Calculations with r2SCAN+rVV10 in the unnamed plane-wave code provided the change in volume per atom, substitution energy and distance to the site's neighbours of 9 point defects in crystals that contain ruthenium, which are presented in the following table.

| crystal | crystal structure | defect | change in volume (%) | substitution energy (eV) | mean distance to neighbours (Å) |
|---|---|---|---|---|---|
| Mg3Sc2Ru | P4/mmm | Li-doped, cell of 54 atoms | 0.0 | -0.017 | 3.12 |
| RuP2 | Pnnm | Rh-doped, cell of 24 atoms | 0.2 | 0.259 | 2.38 |
| Al4RhRu3 | Im-3m | Pt-doped, cell of 32 atoms | 0.3 | -0.381 | 2.61 |
| RuMo | WC type | Nb-doped, cell of 36 atoms | 0.4 | -0.075 | 2.76 |
| NiIr2RuSi8 | Cmmm | Zn-doped, cell of 24 atoms | 0.7 | 2.555 | 2.50 |
| VRu | CsCl type | Mo-doped, cell of 32 atoms | 1.0 | 0.976 | 2.74 |
| RuO2 | P4_2/mnm | Ag-doped, cell of 24 atoms | 2.3 | 2.970 | 2.16 |
| AlRu | CsCl type | Pb-doped, cell of 32 atoms | 2.5 | 2.149 | 2.78 |
| Sr2RuO4 | I4/mmm | P-doped, cell of 35 atoms | 3.4 | 5.579 | 2.23 |

The data suggest a general tendency: where the change in volume per atom is larger, the substitution energy is usually higher too. Pt-doped Al4RhRu3 and Li-doped Mg3Sc2Ru go against this tendency. Pt-doped Al4RhRu3 has the larger change in volume per atom of the two (0.3 % against 0.0 %). Yet its substitution energy is lower: -0.381 eV against -0.017 eV. Among the crystals in the table, P-doped Sr2RuO4 has the highest substitution energy, at 5.579 eV, and Pt-doped Al4RhRu3 has the lowest substitution energy, at -0.381 eV.

All defects are taken as neutral. Their energies are given for atoms exchanged with the pure elements.